**Hafnium vacancies: outward shift of the neighbours, defect formation energy, maximum shift of a host atom and maximum gap near the Fermi level**

Below are PBEsol results for 17 hafnium vacancies. The calculations were run in the unnamed code and give the outward shift of the neighbours, defect formation energy, maximum shift of a host atom and maximum gap near the Fermi level of each crystal.

<table>
<tr><th>crystal</th><th>crystal structure</th><th>defect</th><th>mean outward shift of neighbours (Å)</th><th>defect formation energy (eV)</th><th>max. shift of a host atom (Å)</th><th>max. gap near the Fermi level (eV)</th></tr>
<tr><td>Hf2SiGeO8</td><td>I-4m2</td><td>Hf vacancy (site 2 of 2), cell of 47 atoms</td><td>0.12</td><td>18.549</td><td>0.31</td><td>4.48</td></tr>
<tr><td>HfSiO4</td><td>F-43m</td><td>Hf vacancy, cell of 23 atoms</td><td>0.17</td><td>17.999</td><td>0.82</td><td>4.00</td></tr>
<tr><td>HfSnO4</td><td>P-42_1m</td><td>Hf vacancy, cell of 47 atoms</td><td>0.13</td><td>17.699</td><td>0.23</td><td>2.52</td></tr>
<tr><td>Y2Hf2O7</td><td>C2/m</td><td>Hf vacancy, cell of 32 atoms</td><td>0.32</td><td>17.233</td><td>0.90</td><td>3.28</td></tr>
<tr><td>Ba3ZrHf2O9</td><td>P4/mmm</td><td>Hf vacancy, cell of 29 atoms</td><td>0.08</td><td>16.986</td><td>0.15</td><td>2.88</td></tr>
<tr><td>ScHfTaO6</td><td>P4_2nm</td><td>Hf vacancy, cell of 35 atoms</td><td>0.21</td><td>16.929</td><td>0.71</td><td>3.20</td></tr>
<tr><td>HfCdO3</td><td>R3c</td><td>Hf vacancy, cell of 69 atoms</td><td>0.17</td><td>16.825</td><td>0.81</td><td>2.38</td></tr>
<tr><td>HfO2</td><td>P2_1/c</td><td>Hf vacancy, cell of 23 atoms</td><td>0.20</td><td>16.808</td><td>0.51</td><td>3.81</td></tr>
<tr><td>ZrHfO4</td><td>P2_1/m</td><td>Hf vacancy, cell of 23 atoms</td><td>0.07</td><td>16.621</td><td>0.31</td><td>3.24</td></tr>
<tr><td>ZrHf3O8</td><td>Amm2</td><td>Hf vacancy (site 1 of 2), cell of 23 atoms</td><td>0.06</td><td>16.584</td><td>0.30</td><td>3.19</td></tr>
<tr><td>ZrHf2TiO8</td><td>Pm</td><td>Hf vacancy (site 1 of 2), cell of 23 atoms</td><td>0.16</td><td>16.442</td><td>0.39</td><td>2.19</td></tr>
<tr><td>HfTiO4</td><td>Pmc2_1</td><td>Hf vacancy, cell of 23 atoms</td><td>-0.34</td><td>14.849</td><td>2.89</td><td>1.99</td></tr>
<tr><td>Hf2SeS3</td><td>–</td><td>Hf vacancy (next to 5 S and 1 Se), sheet, cell of 35 atoms</td><td>-0.36</td><td>6.559</td><td>2.20</td><td>1.18</td></tr>
<tr><td>ZrHf2Te2S4</td><td>–</td><td>Hf vacancy, sheet, cell of 35 atoms</td><td>0.31</td><td>5.853</td><td>0.97</td><td>0.51</td></tr>
<tr><td>HfTiSe4</td><td>Pc</td><td>Hf vacancy, cell of 23 atoms</td><td>0.06</td><td>5.279</td><td>0.75</td><td>0.27</td></tr>
<tr><td>HfSiC2</td><td>Cm</td><td>Hf vacancy (site 1 of 4), cell of 31 atoms</td><td>0.38</td><td>4.959</td><td>1.18</td><td>0.40</td></tr>
<tr><td>Hf2AlPt2Sb</td><td>I-42d</td><td>Hf vacancy, cell of 23 atoms</td><td>-0.02</td><td>4.337</td><td>0.14</td><td>0.77</td></tr>
</table>

The defect formation energy of the Hf vacancy in Hf2SiGeO8 is the highest in this set, at 18.549 eV. At the other end, the Hf vacancy in Hf2AlPt2Sb has a defect formation energy of 4.337 eV. Crystals with a higher defect formation energy tend to have a larger maximum gap near the Fermi level. The trend is not strict. The Hf vacancy in HfSnO4 and the Hf vacancy in HfO2 run against this trend. The Hf vacancy in HfSnO4 has the higher defect formation energy (17.699 eV against 16.808 eV). Yet its maximum gap near the Fermi level is smaller, at 2.52 eV against 3.81 eV. 12 crystals in the table contain oxygen. Their mean defect formation energy is 16.960 eV. The remaining crystals average 5.397 eV.

The defects considered here carry no charge. Atoms removed or added are exchanged with the pure elements.